For 9 crystals that contain zinc, the effective electron mass and effective hole mass below were calculated with LDA in SIESTA. Crystal structures come from a prior relaxation with PBEsol. The mean atomic mass is not a calculated result but follows from the formula.

```
crystal,structure,electron mass (mₑ),hole mass (mₑ),mean atomic mass (u)
K3ZnCl5,I4/mcm,0.42,2.4,39.99
Zn2SiGeN4,Pc,0.27,1.0,35.94
ScZnInO4,R3m,0.26,0.8,41.31
ScZnGaO4,R3m,0.26,0.8,34.87
MgZn2O3,Cmc2_1,0.23,0.8,33.84
ZnPbSe2,P3m1,0.35,0.4,107.63
MgZnCdHgS4,P3,0.13,0.4,66.37
Zn2CdHgS4,P3m1,0.11,0.3,71.50
Zn6TeSe4S,P3m1,0.10,0.3,72.32
```

The largest effective electron mass belongs to K3ZnCl5, the smallest to Zn6TeSe4S. As a rule, a larger effective hole mass goes with a larger effective electron mass in this table. One exception: ScZnInO4 has a larger effective hole mass than ZnPbSe2 (0.8 mₑ against 0.4 mₑ), while its effective electron mass is smaller (0.26 mₑ against 0.35 mₑ).